Calculated values of maximum atomic spin moment and Fermi velocity for elemental crystals

Calculations with PBEsol, carried out in FLEUR, gave the maximum atomic spin moment and Fermi velocity of 8 elemental crystals shown in the table.

\begin{tabular}{lrrr}
\hline
crystal & structure & max. spin moment of an atom (μB) & mean Fermi velocity (×10⁵ m/s) \\
\hline
Tb & hcp & 5.9 & 0.78 \\
Dy & R-3m & 4.7 & 0.32 \\
Dy & hcp & 4.7 & 0.37 \\
Fe & bcc & 2.2 & 4.16 \\
Co & fcc & 1.7 & 3.78 \\
Co & P6\_3/mmc & 1.7 & 3.25 \\
Co & hcp & 1.6 & 3.80 \\
Fe & fcc & 0.4 & 3.81 \\
\hline
\end{tabular}

Among these crystals, the maximum atomic spin moment reached its maximum of 5.9 μB for Tb and its minimum of 0.4 μB for Fe (fcc). When the crystals were compared pairwise, the one with the larger maximum atomic spin moment usually had the lower Fermi velocity. Compared with Co (hcp), Fe (bcc) had a larger maximum atomic spin moment (2.2 μB against 1.6 μB) but a higher Fermi velocity (4.16 ×10⁵ m/s against 3.80 ×10⁵ m/s), contrary to the trend. Grouping the crystals showed that the 3 that contain cobalt had an average maximum atomic spin moment of 1.7 μB, while the remaining ones had an average of 3.6 μB.